### Calculation record: maximum shift of a host atom and defect formation energy of lithium interstitials

The table lists the calculated maximum shift of a host atom and defect formation energy of 12 lithium interstitials. All values were obtained with SevenNet-0+D3(BJ) in SevenNet.

| crystal | crystal structure | defect | max. shift of a host atom (Å) | defect formation energy (eV) |
|---|---|---|---|---|
| Hf3N4 | I-43d | Li interstitial, cell of 29 atoms | 0.229 | 2.6 |
| HfSi4GeN8 | I-4 | Li interstitial, cell of 29 atoms | 0.237 | 0.6 |
| NaF | rock salt | Li interstitial, cell of 33 atoms | 0.333 | -0.5 |
| Na6ICl5 | Cmmm | Li interstitial, cell of 25 atoms | 0.398 | -0.7 |
| SrSO3 | P2_1/m | Li interstitial, cell of 31 atoms | 0.284 | -0.9 |
| ZnSe | zinc blende | Li interstitial, cell of 33 atoms | 0.074 | -0.9 |
| Bi2Te3 | R-3m | Li interstitial, +1% biaxial strain in the (0001) plane, cell of 36 atoms | 0.188 | -1.2 |
| Ti3N2O3 | Cmcm | Li interstitial, cell of 49 atoms | 0.150 | -1.8 |
| LiTaNbAgO6 | C2 | Li interstitial, cell of 31 atoms | 0.152 | -1.9 |
| CdO | zinc blende | Li interstitial, cell of 33 atoms | 0.215 | -2.1 |
| HfS2 | CdI2 type | Li interstitial, cell of 28 atoms | 0.181 | -2.2 |
| SbI3 | P-31m | Li interstitial, cell of 25 atoms | 0.037 | -2.4 |

As a tendency, the crystals with the higher defect formation energies also have the larger maximum shifts of a host atom. The tendency does not hold for the Li interstitial in ZnSe compared with the Li interstitial in CdO. Although the defect formation energy of the Li interstitial in ZnSe is higher, at -0.9 eV against -2.1 eV, its maximum shift of a host atom of 0.074 Å is smaller than the 0.215 Å of the Li interstitial in CdO. The defect formation energy is highest for the Li interstitial in Hf3N4, at 2.6 eV, and lowest for the Li interstitial in SbI3, at -2.4 eV. Only neutral defects are considered. Atoms removed or added are exchanged with the pure elements.